### Substitution energy, distance to the site's neighbours and change in volume per atom of point defects in crystals that contain oxygen

The 13 point defects in crystals that contain oxygen in the following table were each treated with MACE-MPA-0 in MACE, and the table shows the calculated substitution energy, distance to the site's neighbours and change in volume per atom.

| crystal | crystal structure | defect | substitution energy (eV) | mean distance to neighbours (Å) | change in volume (%) |
|---|---|---|---|---|---|
| KTaO3 | cubic perovskite | As-doped, cell of 40 atoms | 7.7 | 2.4234 | 8.4 |
| Ca2SnO4 | Pbam | P-doped, cell of 28 atoms | 5.7 | 2.5894 | 5.2 |
| Sr2TaGaO6 | I4/m | N-doped, cell of 40 atoms | 4.2 | 1.9456 | 0.5 |
| Zr2HfSiO8 | I-4 | Ga-doped, cell of 48 atoms | 4.0 | 1.8695 | 2.2 |
| SiO2 | P4_12_12 | Ge-doped, cell of 24 atoms | 3.7 | 1.7492 | 0.3 |
| MgZnO2 | P3m1 | Ag-doped, cell of 36 atoms | 3.1 | 2.2641 | 1.7 |
| HfSO | P2_13 | P-doped, cell of 24 atoms | 2.3 | 2.9369 | 0.2 |
| HfSn3O8 | P2/m | In-doped, cell of 24 atoms | 1.7 | 2.1685 | 1.6 |
| LaYAl2O6 | R32 | Sc-doped, cell of 40 atoms | 1.1 | 2.1389 | -0.6 |
| ScTaPb2O6 | Amm2 | In-doped, cell of 40 atoms | 1.0 | 2.2823 | -0.1 |
| MgZn2O3 | P-3m1 | Al-doped, +3% biaxial strain in the (0001) plane, cell of 24 atoms | 0.6 | 1.9963 | 0.6 |
| MgZnSn4O10 | Amm2 | Ga-doped, cell of 48 atoms | 0.2 | 2.0680 | -1.0 |
| BaTiO3 | Amm2 | Sr-doped, cell of 30 atoms | -0.2 | 2.8420 | -1.5 |

There is a general tendency for the change in volume per atom to rise with the substitution energy: a higher substitution energy mostly goes with a larger change in volume per atom. Compare N-doped Sr2TaGaO6 with Ag-doped MgZnO2: N-doped Sr2TaGaO6 has the higher substitution energy (4.2 eV against 3.1 eV) but the smaller change in volume per atom (0.5 % against 1.7 %). The 3 crystals that contain tantalum have a mean substitution energy of 4.3 eV, compared with 2.2 eV for the others.

We treat the defects as neutral and give their energies for exchange of atoms with the pure elements.